# Calculated mean nearest-neighbour distance and Poisson's ratio for crystals of four elements

Calculations with SevenNet-0 in SevenNet 0.13.0 gave the mean nearest-neighbour distance and Poisson's ratio of the 10 crystals of four elements listed here.

```
crystal	structure	mean nearest-neighbour distance (Å)	Poisson's ratio
Hf2GeSnO8	Pmmn	1.996	0.29
NbMoCN	P3m1	2.199	0.35
TaCo5IrMo	Amm2	2.494	0.40
InNiCuAg	Pmmm	2.720	0.39
MgZn2CdO4	I-42m	2.027	0.36
Li2AgAuO2	Fmmm	2.033	0.34
Zr2HfNb2N5	Cm	2.212	0.36
AlGaInN3	Cm	1.971	0.29
Al3InSn2O8	Cm	1.925	0.30
ScMn2AlAs	I4mm	2.516	0.38
```

Averaged over the 4 crystals that contain oxygen, the Poisson's ratio was 0.32. For the remaining crystals the mean was 0.36. Crystals with a higher Poisson's ratio mostly had a larger mean nearest-neighbour distance as well. MgZn2CdO4 and NbMoCN did not follow this tendency. MgZn2CdO4 had the higher Poisson's ratio of the two (0.36 against 0.35), but its mean nearest-neighbour distance of 2.027 Å was smaller than the 2.199 Å of NbMoCN.